Listed below are 15 crystals that contain niobium together with their longitudinal speed of sound and elastic constant C13. Each value comes from a calculation with r2SCAN in the unnamed plane-wave code.

```
crystal       structure  longitudinal speed of sound (km/s)  C13 (GPa)
NbAl3            I4/mmm                                 8.0      51.07
Nb2V2Si4As3P       I4mm                                 7.1      75.88
Nb5Se4             I4/m                                 5.1      76.63
NbSi2            P6_222                                 8.3      81.50
ScNbB4           P6/mmm                                10.4     107.10
Ta3NbC4          P4/mmm                                 7.0     128.08
Nb3AlC2        P6_3/mmc                                 7.7     131.64
TaNbV2C4         P4/mmm                                 8.4     138.04
TiNbB4           P6/mmm                                10.3     140.06
Ta2NbP3           P-3m1                                 5.7     142.08
LuNbSiGeO8        I-4m2                                 7.5     144.93
Nb2WCN2           P-6m2                                 7.5     149.91
Zr2TaNbN4         P-6m2                                 7.5     155.37
NbN           rock salt                                 7.8     159.64
TaNbW2           P4/mmm                                 4.7     188.21
```

There is no clear connection between the elastic constant C13 and the longitudinal speed of sound of these crystals. The mean elastic constant C13 is 150.36 GPa for the 5 crystals that contain tantalum, and 111.84 GPa for all the others. The highest elastic constant C13 in the table belongs to TaNbW2 (188.21 GPa), and the lowest belongs to NbAl3 (51.07 GPa).